Calculated densities of crystals that contain vanadium

Below are densities for 12 crystals that contain vanadium. These are calculated values, obtained with PBEsol in VASP. The mean atomic mass needs no calculation. It is fixed by the formula.

| crystal | structure | density (g/cm³) | mean atomic mass (u) |
|---|---|---|---|
| V3Sb7 | Im-3m | 7.89 | 100.51 |
| V2WMoO10 | P-4 | 4.76 | 38.69 |
| VAlRe2 | F-43m | 13.38 | 112.59 |
| VNi2PdGe2 | P4mm | 8.86 | 70.00 |
| ZrVTe3S5 | P1 | 5.16 | 68.53 |
| V3Sn | P6_3/mmc | 7.50 | 67.88 |
| Ti2TaNbV4Si8 | Amm2 | 5.91 | 49.88 |
| ZrTiVN3 | P3m1 | 6.53 | 38.68 |
| Sr2YVO6 | Fm-3m | 5.16 | 41.11 |
| VCr3 | Fm-3m | 7.48 | 51.73 |
| Ti2TaVS8 | Cmm2 | 4.33 | 48.68 |
| VSbSe2O2 | Cmmm | 5.89 | 60.44 |

Where the mean atomic mass is higher, the density is mostly higher too. Compare ZrVTe3S5 with ZrTiVN3. The mean atomic mass is 68.53 u for ZrVTe3S5 and 38.68 u for ZrTiVN3. The density is 5.16 g/cm³ for ZrVTe3S5 and 6.53 g/cm³ for ZrTiVN3, so ZrVTe3S5 has the lower density despite its higher mean atomic mass. Density equals mean atomic mass over volume per atom. For ZrVTe3S5 the mass is larger, but the volume per atom is also larger: 22.06 Å³ compared with 9.84 Å³ for ZrTiVN3. The volume wins, so ZrVTe3S5 is less dense. The highest density is found for VAlRe2, with 13.38 g/cm³. The lowest is found for Ti2TaVS8, with 4.33 g/cm³. The 3 crystals that contain oxygen have a mean density of 5.27 g/cm³. The others have a mean of 7.45 g/cm³.